### Calculated minimum direct gap and birefringence for crystals that contain sodium

Calculated values of minimum direct gap and birefringence are given for 9 crystals that contain sodium. The calculations used LDA in Quantum ESPRESSO 7.5. Structures come from an earlier relaxation with PBEsol.

| crystal | structure | minimum direct gap (eV) | birefringence, extraordinary less ordinary index |
|---|---|---|---|
| NaCNO | R3m | 4.36 | 0.266 |
| NaAgBr2 | P4/mmm | 2.36 | 0.007 |
| NaAgCl2 | P4/mmm | 3.16 | 0.005 |
| Cs2NaYCl6 | Fm-3m | 4.93 | 0.000 |
| Na3SbS4 | I-43m | 1.71 | 0.000 |
| Na3SbSe4 | I-43m | 0.78 | 0.000 |
| Cs2NaLaCl6 | Fm-3m | 4.98 | 0.000 |
| NaNO3 | R-3c | 3.23 | -0.232 |
| NaSbO3 | R-3 | 2.87 | -0.234 |

Cs2NaLaCl6 has the largest minimum direct gap (4.98 eV), while Na3SbSe4 has the smallest minimum direct gap (0.78 eV). In this table the minimum direct gap and the birefringence show no clear relation. The mean minimum direct gap is 1.79 eV over the 3 crystals that contain antimony and 3.84 eV over the remainder.